For 11 crystals with the hcp structure, the c-axis product of resistivity and mean free path and volume per atom were computed at the r2SCAN level in the unnamed code and are listed here.

```
crystal  c-axis product of resistivity and mean free path (×10⁻¹⁶ Ω m²)  volume per atom (Å³)
Cu                                                                6.739                11.452
Ru                                                                3.803                13.489
Ir                                                                2.711                14.263
Re                                                                4.580                14.696
Al                                                                4.556                16.027
Ti                                                               10.489                17.301
Au                                                                8.944                17.592
Hf                                                               12.242                22.337
In                                                                6.396                26.489
Sn                                                                6.803                27.026
Na                                                               14.264                37.727
```

In most cases, the crystals with the larger volume per atom also showed the larger c-axis product of resistivity and mean free path. The trend did not hold for Al and Cu: Al had the larger volume per atom (16.027 Å³, against 11.452 Å³ for Cu), but its c-axis product of resistivity and mean free path, 4.556 ×10⁻¹⁶ Ω m², was smaller than that of Cu, 6.739 ×10⁻¹⁶ Ω m². We saw the same kind of deviation for In and Ti. Here In showed the larger volume per atom (26.489 Å³, compared with 17.301 Å³ for Ti), but the c-axis product of resistivity and mean free path computed for In, 6.396 ×10⁻¹⁶ Ω m², was smaller than the 10.489 ×10⁻¹⁶ Ω m² computed for Ti. At the top of the range for volume per atom was Na with 37.727 Å³. At the bottom was Cu with 11.452 Å³.